Calculated net spin moment per atom and density of states near the Fermi level for crystals that contain manganese

Below you will find 9 crystals that contain manganese, each with its net spin moment per atom and density of states near the Fermi level as calculated in GPAW 26.7.0 with PBEsol. For the crystal structures, a relaxation with another method, PBE, was done first.

```
crystal      structure  net moment per atom (μB)  DOS within 0.2 eV of the Fermi level (states/eV per atom)
MnFeCo2           P2/m                     2.119                                                       1.11
Mn2NiAu         P4/mmm                     2.110                                                       0.71
MnFePd2         P4/mmm                     1.891                                                       1.07
Mn3CuAu2Sn2       Amm2                     1.264                                                       0.75
Mn2GaAg4Si        R-3m                     1.014                                                       0.33
Mn2CoSi          F-43m                     0.750                                                       0.77
CsMn2P2         I4/mmm                     0.722                                                       0.67
Cs2MnAuCl6       P-3m1                     0.410                                                       0.55
MnCuP           P4/nmm                     0.000                                                       0.31
```

The density of states near the Fermi level and the net spin moment per atom mostly move together in this table, with a higher density of states near the Fermi level usually meaning a larger net spin moment per atom. Compare Mn2CoSi with Mn2NiAu: the density of states near the Fermi level is 0.77 states/eV per atom for Mn2CoSi and 0.71 states/eV per atom for Mn2NiAu, so Mn2CoSi has the higher density of states near the Fermi level. Even so, its net spin moment per atom of 0.750 μB is smaller than the 2.110 μB of Mn2NiAu. Likewise, CsMn2P2 has a higher density of states near the Fermi level than Mn2GaAg4Si (0.67 states/eV per atom and 0.33 states/eV per atom), but the net spin moment per atom of CsMn2P2 is smaller than that of Mn2GaAg4Si, with 0.722 μB against 1.014 μB. The density of states near the Fermi level is highest for MnFeCo2 (1.11 states/eV per atom) and lowest for MnCuP (0.31 states/eV per atom).